Calculated density and formation energy of crystals that contain cobalt

The density and formation energy given here for 8 crystals that contain cobalt were obtained by calculation, with PBEsol as the method and Quantum ESPRESSO 7.5 as the code.

| crystal | structure | density (g/cm³) | formation energy (eV/atom) |
|---|---|---|---|
| TaCo6W | Fm-3m | 13.17 | -0.161 |
| Mn2Fe3Co | P3m1 | 9.34 | 0.006 |
| FeCoB | Fmmm | 8.13 | -0.340 |
| VCo6Si3Ge3 | P6mm | 7.66 | -0.388 |
| MnCoAg2O4 | P-6m2 | 7.45 | -1.002 |
| CoP2 | Pa-3 | 5.21 | -0.429 |
| CoNi2Si6 | Immm | 5.01 | -0.517 |
| CoNi4Si10 | R-3m | 4.95 | -0.497 |

Across the table, crystals with a higher density mostly have a higher formation energy as well, although the link is not strict. A counterexample appears with MnCoAg2O4 and CoNi4Si10: with 7.45 g/cm³ against 4.95 g/cm³, MnCoAg2O4 has the higher density, and still its formation energy is lower, at -1.002 eV/atom compared with -0.497 eV/atom. The highest formation energy in this set belongs to Mn2Fe3Co (0.006 eV/atom), and the lowest formation energy belongs to MnCoAg2O4 (-1.002 eV/atom).